GPAW was used to compute the density, volume per atom and effective hole mass of 12 crystals that contain sulfur with WC. The table collects the results.

```
crystal      structure  density (g/cm³)  volume per atom (Å³)  hole mass (mₑ)
ZnBeS2            P3m1             3.44                  16.7            0.54
AlInS3             R3c             4.10                  19.3            0.66
ScAgS2            P3m1             4.48                  20.1            0.43
Zn3SeS2          I-4m2             4.65                  20.2            0.32
SrAg2S2          P-3m1             5.71                  21.4            0.31
CdZnS2          P6_3mc             4.60                  21.8            0.37
GaPSe2S2            C2             3.76                  23.8            0.60
MgCd2S3           P3m1             3.99                  24.0            0.39
KLuS2             R-3m             4.82                  24.0            0.47
CdS           wurtzite             4.86                  24.7            0.31
ZnAlInTe2S2         C2             4.68                  26.7            0.29
CaAlInTe2S2         C2             3.98                  29.9            0.44
```

The effective hole mass and the density tend to move in opposite directions. Where the effective hole mass is larger, the density is usually lower. The tendency does not hold for KLuS2 and CdZnS2. With 0.47 mₑ against 0.37 mₑ, KLuS2 has the larger effective hole mass, but with 4.82 g/cm³ against 4.60 g/cm³, its density is higher. At the top for effective hole mass stands AlInS3, with 0.66 mₑ. At the bottom stands ZnAlInTe2S2, with 0.29 mₑ. Whether all of these crystals can be made is a separate question. These calculations do not answer it. Some of the crystals are known only on paper.